Below are effective hole mass, formation energy and band gap of 8 crystals of space group Amm2 that contain oxygen. They come from LDA calculations run in SIESTA. The mean atomic mass comes directly from the formula, not from the calculations.

```
crystal      hole mass (mₑ)  formation energy (eV/atom)  mean atomic mass (u)  band gap (eV)
MgZr4ZnO10            3.193                     −3.5358                    38          4.178
BaZr2PbO6             1.553                     −3.3465                    62          3.337
BaSrZr2O6             1.245                     −3.7932                    50          3.161
TaNbSbAsO10           1.721                     −2.1193                    45          2.429
Zr3GeO8               1.476                     −3.4177                    40          2.392
Mg3CdO4               1.177                     −2.4870                    31          1.737
MgZn2CdO4             0.533                     −1.8832                    41          0.782
Zn3CdO4               0.291                     −1.5738                    47          0.451
```

The largest band gap belongs to MgZr4ZnO10. The smallest belongs to Zn3CdO4. The band gap and the effective hole mass tend to rise together.

One exception involves BaZr2PbO6 and TaNbSbAsO10. Of the two, BaZr2PbO6 has the larger band gap, 3.337 eV to 2.429 eV. Its effective hole mass, at 1.553 mₑ, is smaller than the 1.721 mₑ of TaNbSbAsO10. Averaged over the 3 crystals that contain cadmium, the band gap is 0.990 eV. The remaining crystals give 3.099 eV.

Calculations of this kind do not show whether all of these crystals can be made. Some exist only on paper.